Values of ionisation energy, band gap and electron affinity for films that contain sulfur

This table covers 8 films that contain sulfur. For each crystal it gives ionisation energy, band gap and electron affinity, as calculated with PBE in CP2K 2026.2. The crystal structures had been relaxed beforehand with LDA.

| crystal | crystal structure | film | ionisation energy (eV) | band gap (eV) | electron affinity (eV) |
|---|---|---|---|---|---|
| BaS(110) | rock salt | 8.9 Å | 3.756 | 2.25 | 1.509 |
| Zn5Se2S3(11-20) | R3m | 5.7 Å | 5.885 | 2.48 | 3.406 |
| Mg2SeS(11-20) | R3m | 10.1 Å | 6.381 | 2.92 | 3.461 |
| Zn3Cd2Se2S3(11-20) | R3m | 5.9 Å | 5.911 | 2.19 | 3.723 |
| K2PtS2(010) | Immm | 10.3 Å | 3.994 | 0.23 | 3.765 |
| MgSnTeS(11-20) | R3m | 10.1 Å | 4.387 | 0.59 | 3.799 |
| CdHgTeS(11-20) | P3m1 | 8.7 Å | 5.356 | 1.16 | 4.199 |
| Sc2SeS2(100) | I-4m2 | 7.5 Å | 5.747 | 0.44 | 5.304 |

Crystals with a larger band gap mostly have a smaller electron affinity. The rule has exceptions. The tendency fails for Mg2SeS(11-20) and BaS(110). The band gap is 2.92 eV for Mg2SeS(11-20) and 2.25 eV for BaS(110). The electron affinity is 3.461 eV for Mg2SeS(11-20) and 1.509 eV for BaS(110), so that of Mg2SeS(11-20) is larger. The tendency also fails for CdHgTeS(11-20) and K2PtS2(010). CdHgTeS(11-20) has the larger band gap, with 1.16 eV compared with 0.23 eV. Its electron affinity of 4.199 eV is nonetheless larger than the value of 3.765 eV for K2PtS2(010).